# The calculated band gap, density and volume per atom of a set of crystals that contain selenium

Using revTPSS in VASP, we calculated the band gap, density and volume per atom of 14 crystals that contain selenium, and the results are collected in the table below. The mean atomic mass is given by the formula of each crystal, not by the calculations.

```
crystal    structure  band gap (eV)  mean atomic mass (u)  density (g/cm³)  volume per atom (Å³)
Hg4TeSe2S     P4/mmm           0.00                140.00              9.6                24.157
Pb3TeSe2        Immm           0.37                151.19              8.2                30.720
Pb4TeSeS2       P2/m           0.21                137.44              7.9                28.814
Cd3Te2Se       P-3m1           0.00                111.90              7.1                26.001
Cd3TeSe2        Immm           0.00                103.80              7.0                24.476
VTl3Se4        I-43m           1.61                122.50              7.0                29.012
ZnHgTeSe        Pmm2           0.00                118.14              6.9                28.558
HgPbTeSe        P3m1           0.20                153.59              6.9                37.209
MnCdTeSe        P3m1           0.00                 93.48              6.6                23.670
ZnPbTeSe        P3m1           0.62                119.79              6.2                31.957
Sn4SeS3        Pm-3m           0.00                 81.25              5.4                24.937
MgSnSe2       P4/mmm           0.00                 75.24              5.2                24.101
MgZnSe2         P3m1           1.87                 61.91              4.2                24.529
MgSe       NiAs type           2.70                 51.64              4.2                20.642
```

For volume per atom, HgPbTeSe sits at the upper end of the table with 37.209 Å³ and MgSe at the lower end with 20.642 Å³. A higher mean atomic mass tends to go with a larger volume per atom in this table. The comparison of Hg4TeSe2S with Cd3Te2Se goes against the trend. With 140.00 u to 111.90 u, Hg4TeSe2S has the higher mean atomic mass, but with 24.157 Å³ to 26.001 Å³, its volume per atom is the smaller of the two. Averaged over the 4 crystals that contain lead, the volume per atom is 32.175 Å³. For the others, it is 25.008 Å³.